### Density of states near the Fermi level, change in volume per atom and distance to the site's neighbours for a set of point defects in crystals that contain germanium

For 11 point defects in crystals that contain germanium, the density of states near the Fermi level, change in volume per atom and distance to the site's neighbours were computed with PBEsol, using VASP. The results are given in the table.

```
crystal     crystal structure                      defect  DOS within 0.4 eV of the Fermi level (states/eV per atom)  change in volume (%)  mean distance to neighbours (Å)
Si4Ge3Sn                 P3m1  Sb-doped, cell of 32 atoms                                                       0.13                   0.0                           2.5805
Si2GeC                  P-4m2                    12.5% Al                                                       0.15                   0.8                           2.0824
Si4GeC3                  Pmm2   P-doped, cell of 32 atoms                                                       0.16                   3.4                           2.2447
Si4Ge3C                 P-43m   N-doped, cell of 32 atoms                                                       0.16                  -4.7                           1.9705
Si4GeSn3                P-43m                    6.25% Ga                                                       0.17                   0.3                           2.5607
Si5GeSnC5                P3m1  Sb-doped, cell of 36 atoms                                                       0.19                   2.7                           2.1782
Li2CdSiGe2                R3m  Zn-doped, cell of 24 atoms                                                       0.24                   1.1                           2.9116
CuAg5Ge2                 Pmm2                      25% Zn                                                       0.30                  -1.4                           2.7903
ScTaGe2Te2               P4mm  Bi-doped, cell of 24 atoms                                                       0.33                   2.9                           2.9001
Pd2Pt2GeSn               Pmmm                      25% In                                                       0.36                   2.3                           2.8949
GeSb2Te4                 R-3m  Si-doped, cell of 28 atoms                                                       0.42                  -1.5                           2.8912
```

For this set of crystals, the change in volume per atom does not follow the distance to the site's neighbours in any obvious way.